Below are change in volume per atom and distance to the site's neighbours for 13 point defects in crystals that contain titanium, as obtained from calculations with SevenNet-0 in SevenNet 0.13.0.

```
crystal,crystal structure,defect,change in volume (%),mean distance to neighbours (Å)
Ba3Ti2O7,Fmm2,"H-doped, cell of 24 atoms",-1.34,2.1343
Sr2TiSnO6,I4/m,"Ca-doped, cell of 40 atoms",-0.69,2.8192
ZrTiF6,Fm-3m,"Hf-doped, cell of 32 atoms",0.30,2.0218
ThTiB4,Cmmm,"La-doped, cell of 24 atoms",0.33,2.9105
Ba2ZrTiO6,P4mm,"F-doped, cell of 40 atoms",0.78,2.2564
TiSi,Pnma,"12.5% Zn, +2.4% biaxial strain in the (100) plane",0.88,2.6335
Hf2Ti2VN5,I4mm,20% C,1.37,2.2092
Zr2HfTiO8,I-4,"Fe-doped, cell of 48 atoms",1.65,1.9108
TiAg3,Cu3Au type,25% Hf,1.75,2.9761
ZrTiNO,R3m,25% Nb,2.00,2.2525
Ti7C2N5,C2/m,10% P,3.24,2.3140
TiMnP2,P-3m1,25% Se,3.51,2.5917
TiGa4O8,C2/m,"Br-doped, cell of 26 atoms",9.02,2.5779
```

The distance to the site's neighbours ranges from 1.9108 Å for Fe-doped Zr2HfTiO8 to 2.9761 Å for TiAg3 with 25% Hf. Sorting the entries by distance to the site's neighbours does not produce any clear trend in change in volume per atom. The 4 crystals that contain zirconium have a mean distance to the site's neighbours of 2.1104 Å. For the others the mean is 2.5740 Å.